11 crystals of space group P4mm that contain arsenic, each with its minimum optical phonon frequency, volume per atom and maximum zone-centre phonon frequency without LO shift. The numbers come from my PET-MAD-S 1.6 calculations in UPET.

```
crystal	min. optical phonon at Γ (cm⁻¹)	volume per atom (Å³)	max. phonon at Γ, no LO shift (cm⁻¹)
AlPt2Ir2As	-26.5	15.569	458.98
AlPd2Ir2As	52.3	15.615	424.65
AlAg2Ir2As	52.2	16.960	376.24
CsY2AsC	46.9	34.832	356.73
BaZn2AsP	60.8	26.009	299.84
La2AsClF2	63.9	20.379	287.81
BaCd2AsP	52.1	30.088	269.42
BaSn2AsP	22.7	34.996	226.40
Cu4SbAs	53.0	15.104	209.06
Zn4SbAs	-50.7	18.831	166.22
Ag4SbAs	37.4	19.702	160.07
```

Of all entries, BaSn2AsP has the largest volume per atom (34.996 Å³) and Cu4SbAs the smallest (15.104 Å³). In this table the volume per atom does not follow the maximum zone-centre phonon frequency without LO shift in any clear way. Mean volume per atom: 30.364 Å³ for the 3 crystals that contain phosphorus, 19.624 Å³ for the rest.

Reading the table: a minus sign marks an imaginary frequency. I treat that as a sign that this form of the structure is unstable.